## Formation energy, maximum zone-centre phonon frequency without LO shift and mean nearest-neighbour distance of crystals of space group P4/mmm

The formation energy, maximum zone-centre phonon frequency without LO shift and mean nearest-neighbour distance in this table came from MACE-MPA-0 calculations run in MACE, one for each of the 9 crystals of space group P4/mmm.

| crystal | formation energy (eV/atom) | max. phonon at Γ, no LO shift (cm⁻¹) | mean nearest-neighbour distance (Å) |
|---|---|---|---|
| CoPdSn4 | −0.232 | 177.32 | 2.7343 |
| ZrTaSiC | −0.242 | 406.69 | 2.4589 |
| TaSn2BiO6 | −1.578 | 763.00 | 2.2323 |
| FeCu | 0.146 | 247.44 | 2.5021 |
| NbCr3N4 | −0.531 | 467.23 | 2.0416 |
| KYNb2O6 | −2.705 | 632.71 | 2.1786 |
| Hf3NbO8 | −3.368 | 681.65 | 2.1843 |
| CoNi2PtRu4 | 0.151 | 231.31 | 2.6002 |
| Zn4Bi2S | 0.200 | 188.28 | 2.7785 |

Looking down the maximum zone-centre phonon frequency without LO shift column, TaSn2BiO6 came out on top with 763.00 cm⁻¹, while CoPdSn4 was at the other end with 177.32 cm⁻¹. There was a rough trend the other way round: a higher formation energy tended to come with a lower maximum zone-centre phonon frequency without LO shift.

CoNi2PtRu4 and CoPdSn4 were among the cases that broke the trend. With 0.151 eV/atom, CoNi2PtRu4 had a formation energy that was higher than the −0.232 eV/atom of CoPdSn4, and still its maximum zone-centre phonon frequency without LO shift of 231.31 cm⁻¹ was higher than the 177.32 cm⁻¹ of CoPdSn4. We grouped together the 3 crystals that contain oxygen. Their maximum zone-centre phonon frequency without LO shift averaged 692.45 cm⁻¹, while the other crystals averaged 286.38 cm⁻¹.